# Calculated density of states near the Fermi level and work function for films that contain platinum

Listed are 11 films that contain platinum with their density of states near the Fermi level and work function, as calculated in SIESTA with PW91. The crystal structures had been relaxed with PBEsol beforehand.

| crystal | crystal structure | film | DOS within 0.2 eV of the Fermi level (states/eV per atom) | work function (eV) |
|---|---|---|---|---|
| PdPtSiGe(010) | Pmc2_1 | 6.1 Å | 0.417 | 4.21 |
| PtTe(10-11) | R-3m | 6.8 Å | 0.452 | 4.24 |
| NiPtGe2(010) | Pmc2_1 | 11.9 Å | 0.502 | 4.54 |
| Al2Ni2Pt(0001) | – | 10 Å, Pt at the surface | 0.504 | 4.12 |
| PtIrSiGe(100) | Pmn2_1 | 7.2 Å | 0.519 | 4.69 |
| CoPtSi2(100) | Pmn2_1 | 6.8 Å | 0.557 | 4.68 |
| CoPtO2(11-20) | R-3m | 7.0 Å | 0.578 | 4.44 |
| PtTeSe(11-20) | P3m1 | 7.8 Å | 0.657 | 5.03 |
| Fe3Pt(111) | Cu3Au type | 6.4 Å | 1.266 | 4.68 |
| CoNiPt2(110) | Pmmm | 6.4 Å | 1.280 | 5.24 |
| PdPt4(100) | C2/m | 12.0 Å | 1.813 | 5.41 |

Of the crystals listed, PdPt4(100) had the highest density of states near the Fermi level, 1.813 states/eV per atom, and PdPtSiGe(010) the lowest density of states near the Fermi level, 0.417 states/eV per atom. On the whole, a larger work function went with a higher density of states near the Fermi level in this table. The comparison of PtTe(10-11) with Al2Ni2Pt(0001) ran the other way. With 4.24 eV against 4.12 eV, PtTe(10-11) had the larger work function, yet its density of states near the Fermi level of 0.452 states/eV per atom was lower than the 0.504 states/eV per atom of Al2Ni2Pt(0001). The work function was almost equal for PtIrSiGe(100) and Fe3Pt(111), at 4.69 eV and 4.68 eV, while the density of states near the Fermi level differed clearly, at 0.519 states/eV per atom and 1.266 states/eV per atom. A mean density of states near the Fermi level of 0.479 states/eV per atom was found for the 3 crystals that contain germanium, and of 0.888 states/eV per atom for the others.